Calculations with PET-MAD-S 1.6+D3(BJ) in UPET 0.3.1 supplied the maximum zone-centre phonon frequency without LO shift and elastic constant C12 shown here for 11 crystals that contain caesium.

```
crystal,structure,"max. phonon at Γ, no LO shift (cm⁻¹)",C12 (GPa)
Cs2GeH6,Fm-3m,1803.2,14
CsRbTiF6,P3m1,577.9,25
CsRbSnF6,P3m1,553.8,22
Cs2SnF6,Fm-3m,552.0,7
CsYF4,R-3m,472.1,50
Cs2TaNbS6,Fm-3m,446.1,40
CsLaNF,R3m,387.7,40
Cs2CdCl2F2,P4/mmm,252.0,30
CsKF2,P4/mmm,217.2,31
CsK2P,Heusler,137.9,16
CsHgSb,P6_3/mmc,136.1,22
```

At 50 GPa, the elastic constant C12 of CsYF4 is the highest listed. Cs2SnF6 sits at the other end with 7 GPa. No clear relation between elastic constant C12 and maximum zone-centre phonon frequency without LO shift appears in this table.